The table lists the band gaps of 11 crystals of space group P2/m that contain bromine, calculated with LDA in GPAW 26.7.0. All calculations start from structures relaxed with PBE+D3(BJ). Only the mean atomic mass is not a calculated value. It is derived from the formula.

```
crystal     mean atomic mass (u)  band gap (eV)
TaBiBr8                    102.9            0.5
ZrHfAs2Br2                  96.6            0.0
TaSbBr8                     94.2            0.3
AgSbBr4                     91.5            1.2
TaAsBr8                     89.5            0.4
LiInI2Br2                   89.2            1.2
TaPBr8                      85.1            0.2
ScAgBr4                     78.7            1.2
ZrTiAs2Br2                  74.8            0.0
NbInP2Br2                   71.6            0.0
Al2PBrCl2                   39.3            1.8
```

Replacing the element by the next one down its group changes the band gap in both directions: TaPBr8 0.2 eV, TaAsBr8 0.4 eV, TaSbBr8 0.3 eV, TaBiBr8 0.5 eV. We see no clear link between the mean atomic mass and the band gap among these crystals.